Below, 11 films with (11-20) faces are compared by their surface energy, minimum direct gap and ionisation energy, each calculated with LDA as implemented in Quantum ESPRESSO 7.5.

```
crystal            crystal structure    film  surface energy (J/m²)  minimum direct gap (eV)  ionisation energy (eV)
Hg3TeS2(11-20)                  P3m1   4.3 Å                    0.2                      1.2                     5.4
In3As2N(11-20)                  P3m1   4.0 Å                    0.4                      1.5                     5.5
AlInSbAs(11-20)                 P3m1   4.3 Å                    0.5                      1.5                     5.5
In2SbAs(11-20)                   R3m   8.8 Å                    0.5                      0.7                     4.9
Ga2In2As3P(11-20)                R3m   6.1 Å                    0.7                      0.5                     5.2
GaInAsP(11-20)                   R3m   6.1 Å                    0.7                      0.5                     5.3
Al3BAs4(11-20)                   R3m   9.6 Å                    0.7                      0.7                     5.2
Ga3SbP2(11-20)                  P3m1   6.0 Å                    0.8                      0.2                     5.3
GaAlP2(11-20)                   P3m1  11.5 Å                    1.0                      1.7                     5.7
MgZn2O3(11-20)                  P3m1   8.0 Å                    1.3                      1.8                     5.9
AlGaO3(11-20)                    R3c   7.3 Å                    2.0                      2.4                     7.3
```

At one end of the range sits AlGaO3(11-20), with an ionisation energy of 7.3 eV. At the other end is In2SbAs(11-20), with 4.9 eV. Broadly, crystals with a higher ionisation energy also tend to have a larger minimum direct gap. Not every crystal follows this pattern. Compare Ga3SbP2(11-20) and In2SbAs(11-20), whose ionisation energy values are 5.3 eV and 4.9 eV, respectively. Although the ionisation energy of Ga3SbP2(11-20) is higher, its minimum direct gap (0.2 eV) is smaller than that of In2SbAs(11-20) (0.7 eV).